## Density of states near the Fermi level, net spin moment per atom and degree of spin polarisation near the Fermi level for a set of crystals of space group I-4m2 that contain boron

Each row of the table below is one of 6 crystals of space group I-4m2 that contain boron. The columns give the density of states near the Fermi level, net spin moment per atom and degree of spin polarisation near the Fermi level, which we calculated with r2SCAN in VASP. All structures had been relaxed with PBEsol before we ran the calculations described here.

```json
[
  {"crystal": "GdCoAgB2", "DOS within 0.2 eV of the Fermi level (states/eV per atom)": 0.555, "net moment per atom (μB)": 1.7, "degree of spin polarisation (%)": 23.7},
  {"crystal": "TbCoAgB2", "DOS within 0.2 eV of the Fermi level (states/eV per atom)": 0.631, "net moment per atom (μB)": 1.5, "degree of spin polarisation (%)": 32.4},
  {"crystal": "ErCoAgB2", "DOS within 0.2 eV of the Fermi level (states/eV per atom)": 1.437, "net moment per atom (μB)": 0.8, "degree of spin polarisation (%)": 65.0},
  {"crystal": "ErCoAuB2", "DOS within 0.2 eV of the Fermi level (states/eV per atom)": 0.469, "net moment per atom (μB)": 0.8, "degree of spin polarisation (%)": 8.3},
  {"crystal": "MnMoB2", "DOS within 0.2 eV of the Fermi level (states/eV per atom)": 0.329, "net moment per atom (μB)": 0.5, "degree of spin polarisation (%)": 21.3},
  {"crystal": "YCoAgB2", "DOS within 0.2 eV of the Fermi level (states/eV per atom)": 0.550, "net moment per atom (μB)": 0.2, "degree of spin polarisation (%)": 11.9}
]
```

- Of all the crystals, ErCoAgB2 had the highest density of states near the Fermi level (1.437 states/eV per atom), while MnMoB2 had the lowest (0.329 states/eV per atom).
- Next we compared the degree of spin polarisation near the Fermi level with the density of states near the Fermi level. Crystals with a higher degree of spin polarisation near the Fermi level mostly had a higher density of states near the Fermi level as well, though not in every case.
- Not all crystals followed this. Compared with ErCoAuB2, MnMoB2 had a higher degree of spin polarisation near the Fermi level, 21.3 % against 8.3 %, and still a lower density of states near the Fermi level, 0.329 states/eV per atom against 0.469 states/eV per atom.